Calculations with LDA, run in Quantum ESPRESSO, supplied the electron affinity and surface energy of the 10 films with (11-20) faces that contain carbon collected in the table below.

| crystal | crystal structure | film | electron affinity (eV) | surface energy (J/m²) |
|---|---|---|---|---|
| VTl2CS(11-20) | P-6m2 | 3.4 Å | 3.59 | 0.8 |
| Y3C2Br(11-20) | P-3m1 | 7.2 Å | 2.44 | 1.6 |
| SiGe2C(11-20) | R3m | 3.5 Å | 4.38 | 0.9 |
| NaCNO(11-20) | R3m | 6.9 Å | 1.92 | 0.3 |
| Ge3C(11-20) | P3m1 | 3.6 Å | 4.44 | 0.6 |
| Si2Ge2SnC(11-20) | P3m1 | 3.8 Å | 4.53 | 1.0 |
| GeSn2C(11-20) | R3m | 7.7 Å | 4.32 | 0.7 |
| Al2CO(11-20) | P-6m2 | 3.4 Å | 3.55 | 1.4 |
| Si2GeC(11-20) | P3m1 | 3.4 Å | 4.47 | 0.6 |
| Si2Ge5C(11-20) | P3m1 | 7.5 Å | 4.64 | 1.0 |

The electron affinity spans a range from 1.92 eV for NaCNO(11-20) up to 4.64 eV for Si2Ge5C(11-20). No consistent relation between the electron affinity and the surface energy emerges from these values. Although VTl2CS(11-20) and Al2CO(11-20) share almost the same electron affinity, namely 3.59 eV and 3.55 eV, they differ markedly in surface energy, with 0.8 J/m² and 1.4 J/m².